# Crystals of space group P4/mmm: calculated maximum zone-centre phonon frequency without LO shift, Poisson's ratio and longitudinal speed of sound

This memo covers 12 crystals of space group P4/mmm. Their maximum zone-centre phonon frequency without LO shift, Poisson's ratio and longitudinal speed of sound come from PBE calculations run in VASP and are given in the table that follows.

| crystal | max. phonon at Γ, no LO shift (cm⁻¹) | Poisson's ratio | longitudinal speed of sound (km/s) |
|---|---|---|---|
| HfNbC2 | 612 | 0.2011 | 7.222 |
| HfTiC2 | 636 | 0.2031 | 7.243 |
| Sc3InN4 | 598 | 0.2192 | 8.225 |
| TiAl | 301 | 0.2445 | 7.349 |
| Sr3Zr2SnO9 | 758 | 0.2522 | 6.998 |
| CaPbTe2 | 141 | 0.2560 | 3.341 |
| Co2RhRu | 247 | 0.2620 | 6.194 |
| MgZnO2 | 482 | 0.2663 | 7.371 |
| Y2ZnPt | 181 | 0.2987 | 3.934 |
| MnFeNi2 | 274 | 0.3013 | 5.584 |
| TaNbRu2 | 199 | 0.3430 | 5.299 |
| GaCd2Ni3 | 210 | 0.3439 | 4.425 |

Of the crystals listed, GaCd2Ni3 has the highest Poisson's ratio (0.3439) and HfNbC2 has the lowest Poisson's ratio (0.2011). The table shows an inverse tendency between Poisson's ratio and maximum zone-centre phonon frequency without LO shift. A higher Poisson's ratio mostly comes with a lower maximum zone-centre phonon frequency without LO shift. MnFeNi2 and CaPbTe2 go against this tendency. The Poisson's ratio of MnFeNi2 (0.3013) is higher than that of CaPbTe2 (0.2560), yet its maximum zone-centre phonon frequency without LO shift (274 cm⁻¹) is higher than the maximum zone-centre phonon frequency without LO shift of CaPbTe2 (141 cm⁻¹). Sr3Zr2SnO9 and HfNbC2 form a further exception. Sr3Zr2SnO9 has 0.2522 for its Poisson's ratio and HfNbC2 has 0.2011, so the Poisson's ratio of Sr3Zr2SnO9 is higher. Even so, Sr3Zr2SnO9 has a maximum zone-centre phonon frequency without LO shift of 758 cm⁻¹, which is higher than the 612 cm⁻¹ of HfNbC2. Although the Poisson's ratio of Sr3Zr2SnO9 (0.2522) almost matches that of CaPbTe2 (0.2560), the maximum zone-centre phonon frequency without LO shift does not: 758 cm⁻¹ against 141 cm⁻¹.